**Band gaps computed for crystals that contain sodium**

Table 1 gives calculated values of band gaps for 6 crystals that contain sodium. The calculations used WC+SOC and were run in FLEUR MaX-R8.1. The geometries used here come from an earlier relaxation with PBEsol. Mean atomic masses are fixed by the composition. They do not depend on the calculations.

| crystal | structure | mean atomic mass (u) | band gap (eV) |
|---|---|---|---|
| NaIn3 | Cu3Au type | 92 | 0.00 |
| CsNaMgSe2 | P-4m2 | 68 | 1.32 |
| NaGe3 | Cu3Au type | 60 | 0.00 |
| NaLiBr2 | P4/mmm | 47 | 4.18 |
| NaLiCl2 | P4/mmm | 25 | 5.41 |
| NaPb3 | Cu3Au type | 161 | 0.00 |

The data show a tendency for the band gap and the mean atomic mass to move in opposite directions. A crystal with a larger band gap mostly has a lower mean atomic mass. The trend does not hold for CsNaMgSe2 relative to NaGe3. The band gap is larger for CsNaMgSe2 (1.32 eV) than for NaGe3 (0.00 eV). The mean atomic mass of CsNaMgSe2 (68 u) is nonetheless higher than that of NaGe3 (60 u).